A table of band gap, density and lattice parameter a for crystals of space group P4mm that contain fluorine

The table gives calculated band gap, density and lattice parameter a for 7 crystals of space group P4mm that contain fluorine. The calculations were done in the unnamed plane-wave code at the r2SCAN level. Only the mean atomic mass is not a calculated result here. It follows from the formula alone.

| crystal | band gap (eV) | density (g/cm³) | a (Å) | mean atomic mass (u) |
|---|---|---|---|---|
| Ba2IBrF2 | 4.90 | 5.2 | 4.57 | 86.58 |
| BaSrCu2S2F2 | 2.02 | 5.3 | 4.01 | 56.77 |
| Sr2Cu2SeSF2 | 1.89 | 5.4 | 3.99 | 56.42 |
| La2AsClF2 | 0.60 | 5.8 | 4.21 | 71.03 |
| La2SbClF2 | 0.49 | 5.9 | 4.35 | 78.84 |
| La2BiClF2 | 0.47 | 6.8 | 4.38 | 93.37 |
| Sr2Au2SeSF2 | 0.68 | 7.7 | 4.10 | 89.78 |

The largest lattice parameter a we found belongs to Ba2IBrF2, at 4.57 Å. The smallest belongs to Sr2Cu2SeSF2, at 3.99 Å. When we compare the lattice parameter a with the mean atomic mass, we see that a larger lattice parameter a usually comes with a higher mean atomic mass. This does not hold for La2SbClF2 and Sr2Au2SeSF2, though: the lattice parameter a of La2SbClF2 is larger (4.35 Å compared with 4.10 Å), yet its mean atomic mass is lower than that of Sr2Au2SeSF2 (78.84 u compared with 89.78 u). The lattice parameter a rises steadily along La2AsClF2 4.21 Å, La2SbClF2 4.35 Å, La2BiClF2 4.38 Å, where one element moves down its group of the periodic table. On average, the lattice parameter a is 4.03 Å for the 3 crystals that contain sulfur and 4.38 Å for the rest.